## Films that contain barium and their band gap and electron affinity

Below you'll find 6 films that contain barium with their band gap and electron affinity. These are calculated values. The method was LDA, run in SIESTA 5.4.2. The crystal structures had been relaxed beforehand with PBEsol, a different method from the one used here.

| crystal | crystal structure | film | band gap (eV) | electron affinity (eV) |
|---|---|---|---|---|
| Ba2ZnO3(001) | C2/c | 12.4 Å | 2.48 | 1.3 |
| Ba2PbO4(001) | I4/mmm | 19.9 Å | 1.33 | 2.5 |
| BaTiAg2Se4(001) | I222 | 8.4 Å | 1.08 | 4.5 |
| BaSrZnAs2(11-20) | P3m1 | 6.6 Å | 0.97 | 2.6 |
| BaSrCuO3(010) | Imm2 | 8.1 Å | 0.60 | 2.7 |
| BaCd2Sb2(10-11) | P-3m1 | 11.0 Å | 0.52 | 3.3 |

Band gap and electron affinity mostly move in opposite directions. Where the band gap is larger, the electron affinity is usually smaller. BaTiAg2Se4(001) is one case that doesn't fit. Its band gap of 1.08 eV is larger than the 0.60 eV of BaSrCuO3(010). Its electron affinity of 4.5 eV is larger than the 2.7 eV of BaSrCuO3(010). Averaged over the 3 crystals that contain oxygen, the electron affinity is 2.2 eV. For the rest it is 3.5 eV. The electron affinity ranges from 1.3 eV for Ba2ZnO3(001) to 4.5 eV for BaTiAg2Se4(001).